**Comparing Poisson's ratio, longitudinal speed of sound, mean nearest-neighbour distance and elastic constant C13 among crystals of space group R3m**

Below, 8 crystals of space group R3m are compared by their Poisson's ratio, longitudinal speed of sound, mean nearest-neighbour distance and elastic constant C13, each calculated with HSE06 as implemented in the unnamed code.

```json
[
  {"crystal": "MgTe", "Poisson's ratio": 0.3402, "longitudinal speed of sound (km/s)": 3.827, "mean nearest-neighbour distance (Å)": 2.80, "C13 (GPa)": 24.99},
  {"crystal": "CdTe", "Poisson's ratio": 0.3357, "longitudinal speed of sound (km/s)": 3.231, "mean nearest-neighbour distance (Å)": 2.84, "C13 (GPa)": 25.69},
  {"crystal": "ZnSe", "Poisson's ratio": 0.2992, "longitudinal speed of sound (km/s)": 4.405, "mean nearest-neighbour distance (Å)": 2.47, "C13 (GPa)": 35.32},
  {"crystal": "GaIn3Sb2P2", "Poisson's ratio": 0.2693, "longitudinal speed of sound (km/s)": 4.343, "mean nearest-neighbour distance (Å)": 2.58, "C13 (GPa)": 30.11},
  {"crystal": "ZnS", "Poisson's ratio": 0.3014, "longitudinal speed of sound (km/s)": 5.455, "mean nearest-neighbour distance (Å)": 2.35, "C13 (GPa)": 43.08},
  {"crystal": "Ti7NbC4", "Poisson's ratio": 0.2980, "longitudinal speed of sound (km/s)": 7.203, "mean nearest-neighbour distance (Å)": 2.09, "C13 (GPa)": 71.80},
  {"crystal": "Ti7TaC4", "Poisson's ratio": 0.2994, "longitudinal speed of sound (km/s)": 6.669, "mean nearest-neighbour distance (Å)": 2.09, "C13 (GPa)": 71.93},
  {"crystal": "ZnTe", "Poisson's ratio": 0.2835, "longitudinal speed of sound (km/s)": 3.790, "mean nearest-neighbour distance (Å)": 2.66, "C13 (GPa)": 25.22}
]
```

The mean nearest-neighbour distance and the longitudinal speed of sound tend to run counter to each other, with a larger mean nearest-neighbour distance generally accompanied by a lower longitudinal speed of sound. MgTe does not fit this tendency: its mean nearest-neighbour distance is larger than that of ZnTe (2.80 Å against 2.66 Å), yet its longitudinal speed of sound is higher (3.827 km/s against 3.790 km/s). Down the group, the longitudinal speed of sound decreases step by step: ZnS 5.455 km/s, ZnSe 4.405 km/s, ZnTe 3.790 km/s.